## Calculated distance to the site's neighbours and change in volume per atom across point defects in crystals that contain zinc

The table lists 12 point defects in crystals that contain zinc. For each one it gives the distance to the site's neighbours and change in volume per atom. All values were calculated with PET-MAD-S 1.6 in UPET 0.3.1.

| crystal | crystal structure | defect | mean distance to neighbours (Å) | change in volume (%) |
|---|---|---|---|---|
| ZnAl4CdO8 | F-43m | 25% Ge | 2.076 | 5.3 |
| Zn2Cd2TeS3 | P3m1 | 12.5% In | 2.549 | 2.5 |
| LaZn2 | cubic Laves | 25% Al | 2.813 | 2.0 |
| ZnCd2Hg3Se6 | Cm | 8.33% Cl | 2.948 | 1.3 |
| ZnAg2SnS4 | I-4 | Pb-doped, cell of 32 atoms | 2.534 | 0.9 |
| ZnCu2GeSe4 | I-42m | Al-doped, cell of 32 atoms | 2.439 | 0.4 |
| ZnSiSb2 | R3m | Ge-doped, cell of 52 atoms | 2.724 | 0.3 |
| ZnAl2SnO6 | P-3m1 | Ge-doped, cell of 40 atoms | 1.823 | 0.1 |
| Zn4CdSe5 | R3m | 6.67% As | 2.385 | 0.1 |
| Mg2Zn2SiGeS8 | C2/m | Li-doped, cell of 28 atoms | 2.507 | -0.1 |
| MgZn2CdO4 | Pm | Ga-doped, cell of 32 atoms | 1.883 | -0.2 |
| CaZnCd | Ima2 | 25% Au | 3.066 | -2.3 |

In this set, the change in volume per atom does not track the distance to the site's neighbours. The two seem unrelated.